We report here the minimum direct gap, electron affinity and ionisation energy of 6 films that contain lithium. Each value comes from an optB88-vdW calculation run in SIESTA 5.4.2. The geometries were taken from an earlier relaxation with PBE.

| crystal | crystal structure | film | minimum direct gap (eV) | electron affinity (eV) | ionisation energy (eV) |
|---|---|---|---|---|---|
| Li2Nb2SeO5(10-11) | – | 9 Å, Se at the surface | 2.079 | 4.682 | 6.7 |
| Li2Nb2SO5(10-11) | – | 9 Å, S at the surface | 2.443 | 4.535 | 6.9 |
| LiGaSe2(11-20) | R3m | 4.1 Å | 2.685 | 3.631 | 6.3 |
| LiGaS2(110) | I-42d | 6.0 Å | 2.701 | 3.510 | 6.2 |
| LiScS2(11-20) | R-3m | 3.7 Å | 2.888 | 3.473 | 6.3 |
| LiNbO3(10-11) | – | 9 Å, O at the surface | 3.656 | 3.810 | 7.4 |

The electron affinity and the minimum direct gap tend to move in opposite directions: a larger electron affinity usually comes with a smaller minimum direct gap. Not every pair follows the rule. For LiNbO3(10-11) the electron affinity is 3.810 eV and for LiGaS2(110) it is 3.510 eV, yet the minimum direct gap of LiNbO3(10-11) (3.656 eV) is larger than that of LiGaS2(110) (2.701 eV). Among these crystals, LiNbO3(10-11) has the largest minimum direct gap (3.656 eV), while Li2Nb2SeO5(10-11) has the smallest (2.079 eV).